## Results for crystals of space group P3m1: lattice parameter a, density and effective electron mass

The values in the table come from r2SCAN+D3(BJ) calculations in VASP and give the lattice parameter a, density and effective electron mass of 7 crystals of space group P3m1. The calculations do not establish that all of these crystals can be made. Several of them exist only in theory.

```
crystal       a (Å)  density (g/cm³)  electron mass (mₑ)
WMo3Se4S4    3.2341              6.6                 0.6
Al8Se5S3     3.6696              3.1                 0.5
HfSnSe3S     3.7437              6.3                 0.4
BiTeI        4.3637              6.6                 0.3
Zn2PI        4.0342              4.7                 0.2
GaTlS2       3.7466              5.8                 0.1
GaIn3Te2Se2  4.1074              5.5                 0.1
```

The lattice parameter a and the effective electron mass largely run against each other: a larger lattice parameter a usually comes with a smaller effective electron mass. Compared with GaTlS2, BiTeI has a larger lattice parameter a, 4.3637 Å against 3.7466 Å, but an effective electron mass that is larger, 0.3 mₑ against 0.1 mₑ. BiTeI has the largest lattice parameter a in the table, 4.3637 Å, and WMo3Se4S4 has the smallest, 3.2341 Å. Of the crystals in the table, 4 contain sulfur. Their mean lattice parameter a is 3.5985 Å, that of the others 4.1684 Å. With 3.7437 Å and 3.7466 Å, the lattice parameter a of HfSnSe3S and GaTlS2 is almost equal, while the effective electron mass is 0.4 mₑ for HfSnSe3S and 0.1 mₑ for GaTlS2.